### The density of states near the Fermi level, density and mean nearest-neighbour distance of crystals that contain carbon

Using VASP and the SOGGA method, we computed the density of states near the Fermi level, density and mean nearest-neighbour distance for 14 crystals that contain carbon, and the table gathers them in one place. The mean atomic mass was not computed in the calculations but derived from the formula.

| crystal | DOS within 0.2 eV of the Fermi level (states/eV per atom) | mean atomic mass (u) | density (g/cm³) | mean nearest-neighbour distance (Å) |
|---|---|---|---|---|
| HfTiCN (P4mm) | 0.248 | 63.09 | 9.742 | 2.174 |
| ZrTi3C4 (Cmmm) | 0.155 | 35.36 | 5.551 | 2.169 |
| ZrNb3C4 (Cmmm) | 0.346 | 52.25 | 7.678 | 2.228 |
| Ta2V2CN (P3m1) | 0.430 | 81.63 | 11.336 | 2.061 |
| Ta2Nb2CN (P3m1) | 0.373 | 95.62 | 11.821 | 2.160 |
| Hf4CN2 (I-4m2) | 0.552 | 107.71 | 13.570 | 2.216 |
| Zr4CN2 (I-4m2) | 0.601 | 57.85 | 6.963 | 2.243 |
| SiGeC (Ima2) | 0.386 | 37.58 | 4.713 | 1.855 |
| ZrNb2CN2 (Imm2) | 0.326 | 52.84 | 7.931 | 2.192 |
| Nb6AlSnC2 (Fm-3m) | 1.438 | 72.72 | 7.714 | 2.316 |
| ZrTa3C4 (Cmmm) | 0.294 | 85.26 | 12.565 | 2.224 |
| ZrMo2CN2 (Imm2) | 0.397 | 53.86 | 8.328 | 2.132 |
| TiVCN (P4mm) | 0.525 | 31.21 | 5.740 | 2.057 |
| ZrV2CN2 (Imm2) | 0.574 | 38.86 | 6.593 | 2.050 |

As a rule of thumb, the density follows the mean atomic mass here. A crystal whose mean atomic mass is higher mostly has a density that is higher. One exception is Zr4CN2. Its mean atomic mass of 57.85 u is higher than the 52.84 u of ZrNb2CN2, but its density, at 6.963 g/cm³, is lower than that of ZrNb2CN2, at 7.931 g/cm³.

Why is Zr4CN2 less dense than ZrNb2CN2 despite its heavier atoms? The difference in volume per atom, 13.796 Å³ against 11.064 Å³, accounts for it fully. Another case of this kind involves SiGeC and TiVCN. With a higher mean atomic mass of 37.58 u against 31.21 u for TiVCN, SiGeC might be expected to follow the tendency, yet its density of 4.713 g/cm³ is lower than the 5.740 g/cm³ found for TiVCN. Of the two, SiGeC is the less dense even though its atoms are heavier. The explanation lies entirely in the space they occupy: 13.240 Å³ per atom in SiGeC, against 9.028 Å³ in TiVCN. The 3 crystals that contain tantalum have a mean density of 11.907 g/cm³, while the rest average 7.684 g/cm³. The density ranges from 4.713 g/cm³ for SiGeC up to 13.570 g/cm³ for Hf4CN2.